## Calculated lattice parameter c, band gap, volume per atom and density for crystals with the wurtzite structure

The lattice parameter c, band gap, volume per atom and density in the following table were computed in Quantum ESPRESSO with PBEsol+D3(BJ), for 7 crystals with the wurtzite structure.

| crystal | c (Å) | band gap (eV) | volume per atom (Å³) | density (g/cm³) |
|---|---|---|---|---|
| CdS | 6.66 | 1.1 | 24.130 | 4.971 |
| BAs | 5.53 | 1.0 | 13.329 | 5.340 |
| BP | 5.24 | 0.7 | 11.305 | 3.069 |
| AgH | 4.97 | 0.8 | 10.329 | 8.752 |
| AlN | 4.96 | 4.2 | 10.298 | 3.305 |
| CuH | 4.43 | 0.6 | 7.423 | 7.220 |
| BN | 4.19 | 4.9 | 5.824 | 3.538 |

There is no exception here: the crystals follow the same order in volume per atom as in lattice parameter c. The smallest lattice parameter c belongs to BN, at 4.19 Å. The largest belongs to CdS, at 6.66 Å.